# Crystals of space group Ibam: mean nearest-neighbour distance, minimum optical phonon frequency and lattice parameter c

For 7 crystals of space group Ibam, the mean nearest-neighbour distance, minimum optical phonon frequency and lattice parameter c were calculated with PBE, using the unnamed plane-wave code. The results are collected in the table that follows. The mean atomic mass in the table is not a result of the calculations. It follows directly from the chemical formula.

| crystal | mean nearest-neighbour distance (Å) | min. optical phonon at Γ (cm⁻¹) | c (Å) | mean atomic mass (u) |
|---|---|---|---|---|
| NaAlHg2As2 | 2.69 | -80.60 | 7.066 | 100.2 |
| K2PbAs2 | 3.01 | 26.17 | 7.271 | 87.0 |
| K2GeAs2 | 2.87 | 60.74 | 6.665 | 60.1 |
| K2NaInAs2 | 3.03 | 65.58 | 6.860 | 61.0 |
| Lu2Fe3Si5 | 2.41 | 68.55 | 5.323 | 65.8 |
| K2NaGaAs2 | 2.90 | 69.48 | 6.648 | 53.5 |
| K2NaAlAs2 | 2.89 | 73.94 | 6.522 | 46.3 |

Broadly speaking, lattice parameter c and minimum optical phonon frequency move in opposite directions in this table. The trend fails for K2PbAs2 against NaAlHg2As2: K2PbAs2 leads in lattice parameter c (7.271 Å against 7.066 Å), but its minimum optical phonon frequency is higher (26.17 cm⁻¹ against -80.60 cm⁻¹). Of all the entries, K2PbAs2 shows the largest lattice parameter c and Lu2Fe3Si5 the smallest: 7.271 Å against 5.323 Å. The lattice parameter c increases without interruption in the series K2NaAlAs2 6.522 Å, K2NaGaAs2 6.648 Å, K2NaInAs2 6.860 Å, in which one element descends through its group. The phonon frequencies in the table follow the usual convention, in which an imaginary frequency is written as a negative number. Any such value signals that the structure cannot remain stable in this form.